Density, lattice parameter c, formation energy and mean nearest-neighbour distance across crystals of space group P4mm

Below are the density, lattice parameter c, formation energy and mean nearest-neighbour distance of 6 crystals of space group P4mm. None of these numbers are measured. They come from MS2 calculations done in GPAW.

\begin{tabular}{lrrrr}
\hline
crystal & density (g/cm³) & c (Å) & formation energy (eV/atom) & mean nearest-neighbour distance (Å) \\
\hline
YScAl2N4 & 4.60 & 8.5429 & -1.41 & 1.995 \\
ScAl2GaN4 & 4.92 & 8.3567 & -1.12 & 2.013 \\
ScAl2InN4 & 5.43 & 8.5655 & -0.98 & 2.016 \\
LaCeTa2S2 & 8.29 & 9.4598 & -0.77 & 2.752 \\
LaCeTa2SeS & 8.47 & 9.7346 & -0.69 & 2.796 \\
LaCeTa2Se2 & 8.73 & 9.7260 & -0.61 & 2.846 \\
\hline
\end{tabular}

Sorted by density, the crystals fall in exactly the order they take when sorted by formation energy. Of all the entries, LaCeTa2Se2 comes out with the highest density (8.73 g/cm³) and YScAl2N4 with the lowest (4.60 g/cm³). Splitting the table helps here: the 3 crystals that contain lanthanum average 8.50 g/cm³ in density, the others 4.98 g/cm³.